Calculated defect formation energy and maximum shift of a host atom for 8 magnesium vacancies are given in the table. The calculations used PBEsol as implemented in VASP 6.6.1.

```
crystal     crystal structure                                      defect  defect formation energy (eV)  max. shift of a host atom (Å)
MgIn2                    C2/m                Mg vacancy, cell of 26 atoms                         0.531                          0.055
YMg2                 P6_3/mmc  Mg vacancy (site 1 of 2), cell of 35 atoms                         1.164                          0.089
Mg3Sb2                  P-3m1  Mg vacancy (6-fold site), cell of 44 atoms                         1.837                          0.092
MgHf                     R-3m                Mg vacancy, cell of 31 atoms                         1.937                          0.077
MgCd2AsP                 P3m1                Mg vacancy, cell of 29 atoms                         2.078                          0.180
Mg3Zn4SeS6                 Cm  Mg vacancy (site 2 of 3), cell of 27 atoms                         5.687                          0.115
MgZnO2                     Cm  Mg vacancy (site 1 of 2), cell of 35 atoms                         8.139                          0.599
MgZn2CdO4                P3m1                Mg vacancy, cell of 31 atoms                         8.218                          0.209
```

As a rule, though not without exceptions, a higher defect formation energy goes together with a larger maximum shift of a host atom in this table. An exception is the Mg vacancy in MgHf: its defect formation energy (1.937 eV) is higher than that of the Mg vacancy in YMg2 (1.164 eV), yet its maximum shift of a host atom (0.077 Å) is smaller than that of the Mg vacancy in YMg2 (0.089 Å). The Mg vacancy in MgIn2 shows the lowest defect formation energy (0.531 eV), and the Mg vacancy in MgZn2CdO4 the highest (8.218 eV). The 3 crystals that contain zinc have a mean defect formation energy of 7.348 eV, against 1.509 eV for the others. The defect energies are for neutral defects, with atoms exchanged against the pure elements.